### Crystals of space group R3m compared by minimum direct gaps

The table lists the minimum direct gaps of 8 crystals of space group R3m, calculated with HSE12s in the unnamed code. A relaxation with r2SCAN provides the crystal structures used here. The mean atomic mass does not come from the calculations. It follows from the formula.

| crystal | mean atomic mass (u) | minimum direct gap (eV) |
|---|---|---|
| Zn5Cd2Te7 | 103 | 1.9 |
| ZnS | 49 | 3.6 |
| KLiNb2O6 | 33 | 4.2 |
| RbKNb2O6 | 41 | 4.0 |
| Zn5Cd2S7 | 55 | 2.7 |
| CsKNb2O6 | 45 | 4.4 |
| Zn5Cd2Se7 | 79 | 1.9 |
| KNaNb2O6 | 34 | 3.9 |

The mean atomic mass and the minimum direct gap largely move in opposite directions. CsKNb2O6 and KNaNb2O6 go against this tendency: CsKNb2O6 has the higher mean atomic mass (45 u against 34 u), yet its minimum direct gap is larger (4.4 eV against 3.9 eV). The 3 crystals that contain cadmium have a mean minimum direct gap of 2.2 eV, the others one of 4.0 eV.